Data brief: band gaps of crystals that contain nitrogen

Below are band gaps of 8 crystals that contain nitrogen. None of the values is measured. They were computed in GPAW 26.7.0 with MS2. The geometries are rev-vdW-DF2-relaxed. Mean atomic mass is derived from the formula. It is not an output of the calculations.

| crystal | structure | band gap (eV) | mean atomic mass (u) |
|---|---|---|---|
| BN | zinc blende | 4.948 | 12 |
| BN | P-6m2 | 4.742 | 12 |
| BN | R3m | 4.486 | 12 |
| BN | P6_3/mmc | 3.978 | 12 |
| AlN | P6_3/mmc | 1.993 | 20 |
| GaN | P6_3/mmc | 1.471 | 42 |
| AlB3SbN3 | Imm2 | 0.817 | 28 |
| AlB2N3 | P3m1 | 0.000 | 15 |

- The trend is negative. A larger band gap usually comes with a lower mean atomic mass.
- GaN goes against this trend. Its band gap is larger than that of AlB2N3, 1.471 eV against 0.000 eV. Yet its mean atomic mass is higher, 42 u against 15 u.
- For band gap, BN (zinc blende) leads with 4.948 eV. AlB2N3 comes last with 0.000 eV.
- The 3 crystals that contain aluminium have a mean band gap of 0.937 eV. The others average 3.925 eV.
- Along BN (P6_3/mmc) 3.978 eV, AlN 1.993 eV, GaN 1.471 eV, one element moves down a group. The band gap goes down without a break.